Results for crystals of four elements: volume per atom and density

Calculations with LDA in VASP 6.6.1 yield the volume per atom and density of the 10 crystals of four elements in the table. As LDA usually underestimates volumes slightly, the resulting densities are slightly too high. Some of these crystals exist only on paper, and calculations of this kind cannot show whether all of them can be made.

| crystal | structure | volume per atom (Å³) | density (g/cm³) |
|---|---|---|---|
| Cs2Ge2Br3Cl3 | Cm | 29.56 | 4.25 |
| Ca2ZrTiO6 | I4/m | 11.70 | 4.47 |
| Cs2Zn3TeN2 | P6/mmm | 27.75 | 4.62 |
| CdGeAsP | I2_12_12_1 | 23.11 | 5.23 |
| BaSrTi2O6 | P4mm | 11.91 | 5.81 |
| LuScAs2O8 | I-4m2 | 11.80 | 5.84 |
| AlCd2AuSe4 | I-42m | 25.26 | 6.28 |
| CoNi3Si3Ge | Pm | 11.78 | 6.90 |
| La2LuAlO6 | C2/m | 12.28 | 7.79 |
| VWTe2Se2 | P3m1 | 21.34 | 8.40 |

- No crystal in the table exceeds the volume per atom of Cs2Ge2Br3Cl3 (29.56 Å³), and none falls below that of Ca2ZrTiO6 (11.70 Å³).
- The density does not follow the volume per atom in any clear way here.
- Density is the mean atomic mass divided by the volume per atom. With the mass in u and the volume in Å³, multiplying by 1.6605 gives g/cm³.
- Nearly equal in volume per atom (11.70 Å³ and 11.78 Å³), Ca2ZrTiO6 and CoNi3Si3Ge differ clearly in density (4.47 g/cm³ and 6.90 g/cm³).